### Computed mean nearest-neighbour distance, density, minimum optical phonon frequency and maximum zone-centre phonon frequency without LO shift for a set of crystals that contain oxygen

We calculated the mean nearest-neighbour distance, density, minimum optical phonon frequency and maximum zone-centre phonon frequency without LO shift of 9 crystals that contain oxygen with PET-OMat-S in UPET 0.3.1. The results are collected in the table below.

| crystal | structure | mean nearest-neighbour distance (Å) | density (g/cm³) | min. optical phonon at Γ (cm⁻¹) | max. phonon at Γ, no LO shift (cm⁻¹) |
|---|---|---|---|---|---|
| Ca2Zr2S3O3 | Fmm2 | 2.2656 | 3.7 | -98.4 | 686.6 |
| WMoO6 | P4/n | 1.8379 | 5.5 | -90.4 | 982.7 |
| AlIn2Cu3O6 | C2/m | 1.9199 | 5.9 | 75.3 | 668.4 |
| SrPtS2O | Cmcm | 2.4007 | 6.0 | -120.2 | 530.9 |
| MnCd3O4 | Pm-3m | 2.3622 | 7.2 | 88.3 | 389.4 |
| GeO2 | P6_222 | 1.7501 | 3.4 | -148.0 | 978.2 |
| Sr3Ni2O5 | Immm | 2.1444 | 5.4 | -75.7 | 546.4 |
| TiWO2 | P-6 | 2.0566 | 9.4 | -154.2 | 549.1 |
| IrRu2MoO8 | Cmm2 | 1.9739 | 7.8 | 173.2 | 666.5 |

- The mean nearest-neighbour distance and the maximum zone-centre phonon frequency without LO shift tend to move in opposite directions: a larger mean nearest-neighbour distance usually goes with a lower maximum zone-centre phonon frequency without LO shift.
- The tendency does not hold for Ca2Zr2S3O3 and TiWO2. For Ca2Zr2S3O3, the mean nearest-neighbour distance is 2.2656 Å and the maximum zone-centre phonon frequency without LO shift is 686.6 cm⁻¹. For TiWO2, they are 2.0566 Å and 549.1 cm⁻¹. So Ca2Zr2S3O3 has the larger mean nearest-neighbour distance but the higher maximum zone-centre phonon frequency without LO shift.
- Of all crystals in the table, SrPtS2O has the largest mean nearest-neighbour distance and GeO2 the smallest.

When a phonon frequency in the table is negative, read it as imaginary. A structure with imaginary frequencies is not stable in the form in which it was computed.